**Data brief: lattice parameters a of crystals of space group P2_13 that contain oxygen**

Using MACE-MPA-0 in MACE 0.3.16, the lattice parameters a were calculated for 6 crystals of space group P2_13 that contain oxygen, and the results are tabulated below. The mean atomic mass is fixed by the formula and does not depend on the calculations.

```
crystal  a (Å)  mean atomic mass (u)
HfSO     5.682                    76
ZrSO     5.726                    46
SnSO     5.765                    56
ZrTeO    5.981                    78
SiO2     7.246                    20
GaHO2    4.986                    26
```

SiO2 has the largest lattice parameter a (7.246 Å), while GaHO2 has the smallest lattice parameter a (4.986 Å). The data show no evident relation between the lattice parameter a and the mean atomic mass.